### Calculated electron affinity, minimum direct gap and ionisation energy of films with (11-20) faces

For 6 films with (11-20) faces, the electron affinity, minimum direct gap and ionisation energy were calculated with LDA using CP2K 2026.2, and the results are given in the following table. Relaxation of the crystal structures had been carried out beforehand with PBE.

| crystal | crystal structure | film | electron affinity (eV) | minimum direct gap (eV) | ionisation energy (eV) |
|---|---|---|---|---|---|
| AlP(11-20) | wurtzite | 7.8 Å | 4.115 | 1.9 | 6.0 |
| MgZnO2(11-20) | P3m1 | 4.9 Å | 3.947 | 2.0 | 6.0 |
| GaAlP2(11-20) | P3m1 | 11.7 Å | 4.285 | 1.7 | 5.7 |
| AlGaInN3(11-20) | P3m1 | 4.9 Å | 4.788 | 0.6 | 5.4 |
| GaInAs2(11-20) | P3m1 | 8.4 Å | 4.169 | 1.0 | 5.2 |
| Al4GaSb2As3(11-20) | R3m | 8.4 Å | 4.232 | 1.3 | 5.1 |

No crystal in the table exceeded AlGaInN3(11-20) in electron affinity (4.788 eV), and none fell below MgZnO2(11-20) (3.947 eV). On the whole, where the minimum direct gap was larger, the electron affinity was smaller. Compared with GaInAs2(11-20), GaAlP2(11-20) had a larger minimum direct gap, 1.7 eV against 1.0 eV, and yet a larger electron affinity, 4.285 eV against 4.169 eV, contrary to the tendency.